Here we compare ionisation energy, electron affinity and minimum direct gap for 13 films that contain silicon. The values come from calculations with WC, run in GPAW. Each crystal structure was first relaxed with r2SCAN, then used in these calculations.

```
crystal,crystal structure,film,ionisation energy (eV),electron affinity (eV),minimum direct gap (eV)
CdSiTeC(11-20),R3m,7.8 Å,5.10,4.4,0.72
SiGeO4(010),Cmmm,6.1 Å,7.96,5.3,2.63
Si4GeSn(010),Imm2,"12.0 Å, H-capped",4.10,3.7,0.40
HfSiC2(11-20),P3m1,8.4 Å,3.86,2.6,1.36
Mg2Si(110),antifluorite,11.2 Å,3.93,3.7,0.38
Si3GeSn2(11-20),P3m1,"8.2 Å, H-capped",4.39,3.4,1.00
Al2SiGeO7(010),Cm,3.9 Å,5.69,4.4,1.25
BaMgSi(100),P4/nmm,4.6 Å,1.99,1.6,0.55
SnSiO4(010),P2_12_12,4.9 Å,7.93,4.9,2.99
TiSiO4(010),Pmc2_1,15.3 Å,6.51,3.4,3.12
SiC(10-10),wurtzite,"16.0 Å, H-capped",4.88,2.5,2.82
SiGe(010),Cm,"5.9 Å, H-capped",4.59,3.1,1.44
SiO2(0001),P3_221,5.5 Å,8.03,4.2,3.88
```

Ionisation energy spans from 1.99 eV for BaMgSi(100) to 8.03 eV for SiO2(0001). So SiO2(0001) has the highest ionisation energy and BaMgSi(100) the lowest ionisation energy. Look at ionisation energy and minimum direct gap side by side. A higher ionisation energy usually comes with a larger minimum direct gap. Not every crystal fits. CdSiTeC(11-20) has a higher ionisation energy than HfSiC2(11-20) (5.10 eV against 3.86 eV), but a smaller minimum direct gap (0.72 eV against 1.36 eV). SiGeO4(010) and TiSiO4(010) also break the pattern. SiGeO4(010) has the higher ionisation energy, 7.96 eV against 6.51 eV. Yet its minimum direct gap is smaller: 2.63 eV against 3.12 eV.